## Films that contain cobalt: work function, net spin moment per atom and density of states near the Fermi level

The table lists the work function, net spin moment per atom and density of states near the Fermi level of 11 films that contain cobalt. All values were calculated with PW91 in SIESTA. The structures used here were not relaxed with the same method. Their relaxation had been done with PBEsol.

| crystal | crystal structure | film | work function (eV) | net moment per atom (μB) | DOS within 0.2 eV of the Fermi level (states/eV per atom) |
|---|---|---|---|---|---|
| KMnCoAs2(100) | I-4m2 | 5.7 Å | 3.055 | 0.7 | 0.5 |
| BaCo2As2(101) | I4/mmm | 3.7 Å | 3.879 | 0.4 | 1.0 |
| CoCuAg2(010) | C2/m | 8.0 Å | 4.050 | 0.4 | 0.8 |
| Co6Pd(100) | C2/m | 11.7 Å | 4.053 | 1.5 | 1.2 |
| InFeCo2(110) | Heusler | 6.2 Å | 4.383 | 1.4 | 1.0 |
| Fe2CoRh(110) | P4/mmm | 6.1 Å | 4.590 | 2.2 | 0.7 |
| Fe3Co(110) | P4/mmm | 5.9 Å | 4.598 | 2.4 | 0.9 |
| TiGaCo2(110) | – | 8 Å, Ga at the surface | 4.630 | 0.1 | 0.8 |
| FeCoPd(0001) | – | 12 Å, Pd at the surface | 4.847 | 1.5 | 0.8 |
| CoIr2(0001) | CdI2 type | 19.1 Å | 5.264 | 0.6 | 1.3 |
| CoNiPt2(110) | Pmmm | 8.6 Å | 5.264 | 0.9 | 1.2 |

No clear link between the work function and the net spin moment per atom appears in this table.